7 point defects in crystals that contain silicon, each with its maximum gap near the Fermi level and change in volume per atom. The numbers come from my PBE calculations in GPAW.

| crystal | crystal structure | defect | max. gap near the Fermi level (eV) | change in volume (%) |
|---|---|---|---|---|
| Si5Ge | C2/m | Sn-doped, cell of 24 atoms | 0.5 | 1.954 |
| Si3Ge | P-3m1 | Sb-doped, cell of 32 atoms | 0.2 | 1.359 |
| Si4GeC5 | I-4m2 | Sb-doped, cell of 50 atoms | 1.4 | 1.008 |
| Si5Ge3 | R3m | Al-doped, cell of 32 atoms | 0.5 | 0.908 |
| SiSnC2 | P3m1 | In-doped, cell of 36 atoms | 1.0 | 0.033 |
| SiC | zinc blende | P-doped, cell of 32 atoms | 1.4 | -0.824 |
| Si5GeSnC5 | R3 | B-doped, cell of 24 atoms | 1.4 | -3.098 |

The change in volume per atom ranges from -3.098 % for B-doped Si5GeSnC5 to 1.954 % for Sn-doped Si5Ge. Where the maximum gap near the Fermi level is larger, the change in volume per atom is mostly smaller. Compare Sb-doped Si4GeC5 and In-doped SiSnC2. The maximum gap near the Fermi level of Sb-doped Si4GeC5 is larger (1.4 eV against 1.0 eV), but its change in volume per atom, 1.008 %, is larger than that of In-doped SiSnC2, 0.033 %.